Calculated lattice parameter a, heat capacity at 300 K and maximum zone-centre phonon frequency without LO shift of crystals with the Heusler structure

For 8 crystals with the Heusler structure, the lattice parameter a, heat capacity at 300 K and maximum zone-centre phonon frequency without LO shift were calculated with PBEsol in Quantum ESPRESSO and are given in the table.

```
crystal,a (Å),isobaric heat capacity at 300 K (J/(K·mol of atoms)),"max. phonon at Γ, no LO shift (cm⁻¹)"
TaGaRu2,6.122,23.6,246
ZrAlCu2,6.169,24.0,265
ZrAlNi2,6.053,24.2,289
ScAlCu2,6.119,23.9,290
Al2CuRh,5.935,23.6,313
LiIn2Rh,6.418,24.1,343
LiZnCu2,5.753,23.3,437
LiNi2Si,5.478,21.5,519
```

Of all entries, ZrAlNi2 has the highest heat capacity at 300 K (24.2 J/(K·mol of atoms)) and LiNi2Si the lowest heat capacity at 300 K (21.5 J/(K·mol of atoms)). In general, the heat capacity at 300 K is higher where the lattice parameter a is larger. The tendency does not hold for TaGaRu2 and ZrAlNi2. Although TaGaRu2 has a larger lattice parameter a, 6.122 Å against 6.053 Å, its heat capacity at 300 K of 23.6 J/(K·mol of atoms) is lower than the 24.2 J/(K·mol of atoms) of ZrAlNi2.